### Crystals of space group P31m that contain nitrogen: computed bulk modulus, density, lattice parameter a and shear modulus

We calculate the bulk modulus, density, lattice parameter a and shear modulus of 12 crystals of space group P31m that contain nitrogen with MACE-MPA-0, using MACE, and collect the results in the table below.

```
crystal,bulk modulus (GPa),density (g/cm³),a (Å),shear modulus (GPa)
Ga6PN5,114.6,5.541,5.75,70.5
AlGa5N6,158.5,5.521,5.53,102.5
Hf3W2MoC3N3,222.5,13.237,5.24,88.8
B6AsP2N3,199.9,3.614,5.07,91.8
Mg3SiGe2P3N3,101.0,3.249,6.17,41.1
Al6As3PN2,95.1,3.508,6.25,35.2
AlGa2B3P3N3,110.9,3.827,5.56,64.3
In6As5N,58.5,5.583,7.32,23.7
In6P5N,71.4,4.893,7.10,27.9
In6Sb5N,48.0,5.775,7.75,19.6
Al2GaB3P3N3,118.0,3.377,5.55,68.1
Sc3Al3Ga5BN12,155.8,4.477,5.54,55.0
```

In most cases a higher bulk modulus comes with a smaller lattice parameter a. Ga6PN5 departs from this tendency. Its bulk modulus is higher than that of AlGa2B3P3N3 (114.6 GPa against 110.9 GPa), but its lattice parameter a is larger (5.75 Å against 5.56 Å). The mean lattice parameter a is 7.39 Å among the 3 crystals that contain indium and 5.63 Å among the others.